All entries in the table come from PET-OMat-S calculations in UPET 0.3.1 and give the maximum shift of a host atom and defect formation energy of 9 point defects in crystals that contain strontium.

| crystal | crystal structure | defect | max. shift of a host atom (Å) | defect formation energy (eV) |
|---|---|---|---|---|
| LiSrH3 | cubic perovskite | Li vacancy, cell of 39 atoms | 0.1 | 2.749 |
| Sr3AsCl3 | Pm-3m | H interstitial, cell of 29 atoms | 0.1 | 1.110 |
| SrAl2 | cubic Laves | Al interstitial, cell of 25 atoms | 0.7 | 1.562 |
| Sr5CdO6 | Pmmm | Li interstitial, cell of 25 atoms | 0.5 | 0.786 |
| Sr2Si | Pnma | H interstitial, cell of 25 atoms | 0.4 | 0.073 |
| Sr2TiO4 | Fmmm | Sr vacancy, −2% biaxial strain in the (110) plane, cell of 34 atoms | 0.2 | 7.625 |
| SrIn2P2 | P6_3/mmc | P vacancy, cell of 29 atoms | 0.3 | 2.073 |
| Ba3SrSi8 | R32 | Ba interstitial, cell of 25 atoms | 1.5 | 3.229 |
| Sr2As | I4/mmm | Sr vacancy (9-fold site), cell of 29 atoms | 0.3 | −0.287 |

The Sr vacancy in Sr2TiO4 has the highest defect formation energy (7.625 eV) and the Sr vacancy in Sr2As the lowest defect formation energy (−0.287 eV). The table shows no clear relation between maximum shift of a host atom and defect formation energy.

The energies listed are for neutral defects. Atoms removed or added are exchanged with the pure elements.